### Oxygen vacancies in crystals that contain oxygen: computed outward shift of the neighbours and maximum shift of a host atom

PET-OMat-S calculations with UPET 0.3.1 were performed for 10 oxygen vacancies in crystals that contain oxygen, and the resulting outward shift of the neighbours and maximum shift of a host atom are given in the table.

| crystal | crystal structure | defect | mean outward shift of neighbours (Å) | max. shift of a host atom (Å) |
|---|---|---|---|---|
| La2O3 | P-3m1 | O vacancy (4-fold site), +1.5% biaxial strain in the (0001) plane, cell of 29 atoms | 0.1 | 0.129 |
| Cu2O | P4_2/nnm | O vacancy, +0.8% biaxial strain in the (001) plane, cell of 23 atoms | -0.3 | 0.320 |
| AlInCdO4 | R3m | O vacancy (site 2 of 4), cell of 27 atoms | 0.2 | 0.215 |
| LuAl2GaO6 | R3 | O vacancy (site 1 of 2), cell of 39 atoms | -0.1 | 0.651 |
| Li5SbO5 | C2/m | O vacancy (site 2 of 3), cell of 32 atoms | 0.0 | 0.136 |
| TaAlO4 | I4_1md | O vacancy (next to 2 Al and 1 Ta), cell of 35 atoms | 0.3 | 0.327 |
| Ba2ZrTiO6 | Fm-3m | O vacancy (site 2 of 3), cell of 29 atoms | 0.1 | 0.084 |
| TiSiO4 | Cmmm | O vacancy (next to 1 Si and 2 Ti), cell of 23 atoms | 0.2 | 0.285 |
| Zr3HfO8 | Amm2 | O vacancy (site 5 of 6), cell of 23 atoms | -0.1 | 0.099 |
| SiO2 | C2 | O vacancy (site 7 of 8), cell of 23 atoms | -0.2 | 0.371 |

The outward shift of the neighbours and the maximum shift of a host atom of the listed crystals do not appear to be correlated in any clear way. The 3 crystals that contain aluminium show a mean maximum shift of a host atom of 0.398 Å, compared with 0.203 Å for the remaining ones.